The table lists the shear modulus and elastic constant C13 of 12 crystals that contain germanium, calculated with optB88-vdW in CP2K.

```
crystal     structure  shear modulus (GPa)  C13 (GPa)
Y2Ge2Te5        P-3m1                 19.2         18
GeSn2Te2Se      P-3m1                 29.7         30
ZrGeN2           R-3m                 96.2         76
SiGe             R-3m                 55.4         26
Ge3I4Br2        P-3m1                  9.1         10
GeSb2Te2S2        R3m                 19.3         26
CdGeAs2         I-42d                 24.9         40
GeSnN2           R-3m                 70.8         68
ZnGeP2          I-42d                 42.4         50
Ge3I5Br          P3m1                  8.6          9
GeIBr            P3m1                 10.0         11
HfGeN2           R-3m                100.3         75
```

In most cases, the crystals with the higher elastic constant C13 also have the higher shear modulus. The tendency does not hold for CdGeAs2 and SiGe. Although CdGeAs2 has a higher elastic constant C13, 40 GPa compared with 26 GPa, its shear modulus of 24.9 GPa is lower than the 55.4 GPa of SiGe. For the 3 crystals that contain nitrogen, the mean elastic constant C13 is 73 GPa. The remaining crystals average 24 GPa. Of all crystals listed, ZrGeN2 has the highest elastic constant C13 (76 GPa), while Ge3I5Br has the lowest elastic constant C13 (9 GPa).